We look at 12 crystals of space group Pmm2 in this table. The columns hold the maximum zone-centre phonon frequency without LO shift, mean nearest-neighbour distance, Poisson's ratio and Debye temperature. Every value was calculated with UPET 0.3.1 using PET-OMAD-S.

\begin{tabular}{lrrrr}
\hline
crystal & max. phonon at Γ, no LO shift (cm⁻¹) & mean nearest-neighbour distance (Å) & Poisson's ratio & elastic Debye temperature (K) \\
\hline
TaNbN2 & 568.72 & 2.21 & 0.2353 & 613.7 \\
ZrNbN2 & 547.76 & 2.23 & 0.2507 & 660.6 \\
Ga6Sb3AsP2 & 325.41 & 2.49 & 0.2673 & 284.6 \\
Al4SbAs2P & 409.27 & 2.44 & 0.2758 & 357.4 \\
Al6Sb3AsP2 & 402.94 & 2.50 & 0.2819 & 334.2 \\
TaNbC2 & 543.09 & 2.25 & 0.3037 & 488.9 \\
In6Sb3AsP2 & 290.08 & 2.67 & 0.3048 & 214.3 \\
ZnCdTeSe & 185.80 & 2.56 & 0.3351 & 197.3 \\
HfTi3Si2Ge2 & 352.67 & 2.62 & 0.3542 & 324.5 \\
Ta2SiGe & 382.26 & 2.66 & 0.3718 & 270.9 \\
PdPtS2 & 443.47 & 2.31 & 0.4122 & 206.8 \\
SrCaAsI & 241.65 & 2.91 & 0.4300 & 95.8 \\
\hline
\end{tabular}

There is a trend here. As the maximum zone-centre phonon frequency without LO shift goes up, the Debye temperature tends to go up too. Expect some exceptions. Here is a case that breaks the rule. PdPtS2 has a maximum zone-centre phonon frequency without LO shift of 443.47 cm⁻¹, HfTi3Si2Ge2 one of 352.67 cm⁻¹. So the maximum zone-centre phonon frequency without LO shift is higher for PdPtS2. Its Debye temperature is 206.8 K, though, and that is lower than 324.5 K for HfTi3Si2Ge2.